The table lists the surface energy and mean nearest-neighbour distance of 12 films with (110) faces. All values were calculated with EAM in LAMMPS 22 Jul 2025.

| crystal | crystal structure | film | surface energy (J/m²) | mean nearest-neighbour distance (Å) |
|---|---|---|---|---|
| TaMo4(110) | I4/m | 14.9 Å | 2.441 | 2.727 |
| Ta2CoMo(110) | Heusler | 8.9 Å | 2.041 | 2.661 |
| Ta(110) | bcc | 4.7 Å | 1.946 | 2.724 |
| Fe4Ni(110) | I4/m | 8.9 Å | 1.776 | 2.434 |
| AlFe2Co3(110) | P4/mmm | 4.0 Å | 1.682 | 2.436 |
| FeNi2(110) | Pmmm | 8.1 Å | 1.667 | 2.435 |
| CoNiCu2(110) | Pmmm | 8.1 Å | 1.657 | 2.490 |
| Fe2CoNi(110) | Pmmm | 4.1 Å | 1.647 | 2.411 |
| CuPd(110) | CsCl type | 6.4 Å | 1.555 | 2.564 |
| Fe2CoAu(110) | Pmmm | 4.3 Å | 1.447 | 2.512 |
| TiAlCu2(110) | P4mm | 10.3 Å | 1.347 | 2.578 |
| CuAu3(110) | P4/mmm | 8.1 Å | 1.332 | 2.636 |

Of all crystals in the table, TaMo4(110) has the largest mean nearest-neighbour distance, at 2.727 Å. The smallest mean nearest-neighbour distance belongs to Fe2CoNi(110), at 2.411 Å. In this table, the mean nearest-neighbour distance and the surface energy show no clear relation.